Calculated gap between filled and empty levels and maximum shift of a host atom of point defects in crystals that contain oxygen

Below are the gap between filled and empty levels and maximum shift of a host atom of 12 point defects in crystals that contain oxygen. They were calculated, not measured. The method was r2SCAN, and the program was VASP.

```
crystal     crystal structure                                             defect  gap between filled and empty levels (eV)  max. shift of a host atom (Å)
Au2O                    Pn-3m                  Au interstitial, cell of 25 atoms                                     0.000                          1.529
Cu3AgO2                  R-3m                       Ag vacancy, cell of 23 atoms                                     0.000                          0.203
La2O3                   P-3m1                       La vacancy, cell of 29 atoms                                     0.000                          0.936
Zr2HfTiO8                 I-4                  Hf interstitial, cell of 25 atoms                                     0.126                          0.292
ZrSn3O8                  Immm          O vacancy (site 1 of 3), cell of 23 atoms                                     0.797                          0.165
Mg3Zn2CdO6               P3m1  Cd-on-Zn antisite (site 1 of 2), cell of 36 atoms                                     1.263                          0.198
YInO3                     R32          O vacancy (site 2 of 2), cell of 29 atoms                                     1.670                          0.201
YScSi2O7                   C2                  Si interstitial, cell of 34 atoms                                     1.759                          1.268
HfSnO4                 I4_1md                Hf-on-Sn antisite, cell of 24 atoms                                     3.325                          0.013
Mg4ZnO5                  R-3m  Zn-on-Mg antisite (site 2 of 2), cell of 40 atoms                                     4.122                          0.028
K2ZrO3                   Pnma                  He interstitial, cell of 25 atoms                                     4.467                          0.158
Zr3HfO8                  Amm2  Hf-on-Zr antisite (site 1 of 2), cell of 24 atoms                                     4.712                          0.025
```

Sorted by maximum shift of a host atom, the table starts with the Hf-on-Sn antisite in HfSnO4 at 0.013 Å. It ends with the Au interstitial in Au2O at 1.529 Å. Where the maximum shift of a host atom is larger, the gap between filled and empty levels is mostly smaller. The Si interstitial in YScSi2O7 does not fit this pattern when set beside the Ag vacancy in Cu3AgO2. Its maximum shift of a host atom is larger, 1.268 Å against 0.203 Å. Its gap between filled and empty levels is larger, 1.759 eV against 0.000 eV.